The volume per atom and density of 8 crystals of space group P3m1 were computed at the MACE-MPA-0 level with MACE. The table below collects the results. Mean atomic masses were taken from the formulas and did not come from the calculations.

\begin{tabular}{lrrr}
\hline
crystal & mean atomic mass (u) & volume per atom (Å³) & density (g/cm³) \\
\hline
GeSnPb4 & 170 & 37.8 & 7.5 \\
InAgAu3 & 163 & 21.3 & 12.7 \\
Ge5Pb2C & 99 & 24.2 & 6.8 \\
HfMoN & 96 & 13.4 & 11.9 \\
InCoNi2Sb & 83 & 15.7 & 8.7 \\
WGeC2 & 70 & 12.3 & 9.5 \\
VCrWN3 & 55 & 9.0 & 10.1 \\
Si5Ge & 36 & 20.9 & 2.8 \\
\hline
\end{tabular}

At 37.8 Å³, GeSnPb4 showed the largest volume per atom of the table. VCrWN3 showed the smallest volume per atom, at 9.0 Å³. Crystals with a larger volume per atom mostly had a higher mean atomic mass as well. Si5Ge was an exception when compared with HfMoN. Its volume per atom was larger, 20.9 Å³ against 13.4 Å³, and yet its mean atomic mass was lower, 36 u against 96 u.